### Calculated maximum atomic spin moment, density and mean nearest-neighbour distance for crystals of space group R-3m

We calculate the maximum atomic spin moment, density and mean nearest-neighbour distance of 6 crystals of space group R-3m with PBEsol, running VASP, and collect the results in this table. The calculations do not produce the mean atomic mass. We compute it from the formula.

```
crystal    max. spin moment of an atom (μB)  density (g/cm³)  mean nearest-neighbour distance (Å)  mean atomic mass (u)
TiOF                                   0.90              4.6                                 2.09                  27.6
CoNiW2Si2                              0.85             10.3                                 2.41                  90.2
Co3Pd2                                 1.87             10.5                                 2.52                  77.9
GdMg2Pt9                               6.76             15.7                                 2.72                 163.5
Eu2Al3In                               6.54              6.2                                 3.02                  83.3
KGdTe2                                 6.77              5.4                                 3.19                 112.9
```

The table's largest maximum atomic spin moment belongs to KGdTe2 (6.77 μB), its smallest to CoNiW2Si2 (0.85 μB). In most cases, a crystal whose mean nearest-neighbour distance is larger also has a larger maximum atomic spin moment. Compare CoNiW2Si2 with TiOF: CoNiW2Si2 has a larger mean nearest-neighbour distance (2.41 Å against 2.09 Å), and still its maximum atomic spin moment is smaller (0.85 μB against 0.90 μB).